Calculated formation energy and maximum atomic spin moment of crystals that contain copper

The table holds calculated formation energy and maximum atomic spin moment for 11 crystals that contain copper. The method was PBEsol, and the program was GPAW. The mean atomic mass does not come from the calculations. It is found from the formula alone.

```
crystal               mean atomic mass (u)  formation energy (eV/atom)  max. spin moment of an atom (μB)
CoCuAu2 (C2/m)                      129.10                        0.23                             1.726
TiVCd3Cu3 (P4mm)                     78.33                        0.16                             0.286
InFe3Cu4 (Pmmm)                      67.07                        0.15                             2.497
Al5Co3Cu4 (Cmm2)                     47.16                       -0.01                             1.268
CoCuW8Si2 (P422)                    137.45                       -0.05                             0.187
Mn3Al5Cu3Hg (P4mm)                   57.58                       -0.15                             2.581
Mn2CuBiSe4 (Cm)                      87.29                       -0.20                             3.873
FeCuRh4S8 (F-43m)                    56.25                       -0.51                             2.594
CuPb2H4BrClO4 (P4mm)                 50.87                       -1.03                             0.609
CuSO4 (Cmcm)                         26.60                       -1.09                             0.656
Sr2CoCuO6 (P4/mmm)                   39.37                       -1.59                             1.906
```

Of all the crystals, Mn2CuBiSe4 has the largest maximum atomic spin moment. It is 3.873 μB. At the other end stands CoCuW8Si2, with 0.187 μB. In this table, knowing the maximum atomic spin moment does not tell us much about the formation energy.